Using UPET with PET-OMat-S, the formation energy, mean nearest-neighbour distance and density were calculated for 15 crystals that contain germanium, and the results are gathered in the table.

```
crystal      structure  formation energy (eV/atom)  mean nearest-neighbour distance (Å)  density (g/cm³)
NaGe2        CdI2 type                      −0.042                                2.735            3.779
GeSe2             Fdd2                      −0.268                                2.396            3.745
Ca4SiGe7           R3m                      −0.472                                2.727            3.972
SiGeSn3C3          R3m                       0.659                                2.108            5.861
TiIr6SiGe5       P-6m2                      −0.226                                2.511           12.791
Rb2PtGe2         P-3m1                      −0.094                                2.780            3.917
Si9Ge             Imm2                       0.006                                2.370            2.611
Si3Ge5            Pmm2                       0.017                                2.419            4.147
YNi2Ge2         I4/mmm                      −0.695                                2.510            7.225
Li4InGe          P-6m2                      −0.256                                2.650            3.438
V2SiGe3           Amm2                      −0.153                                2.631            6.696
SiGe5Sn2          P3m1                       0.076                                2.538            4.929
Si5GeSn2            Cm                       0.127                                2.462            3.859
Ga3Ge       Cu3Au type                       0.097                                3.001            6.120
GdRu2Ge2        I4/mmm                      −0.628                                2.611            9.188
```

No obvious connection between the formation energy and the mean nearest-neighbour distance emerges from these values. Of all entries, SiGeSn3C3 shows the highest formation energy, 0.659 eV/atom, and YNi2Ge2 the lowest, −0.695 eV/atom.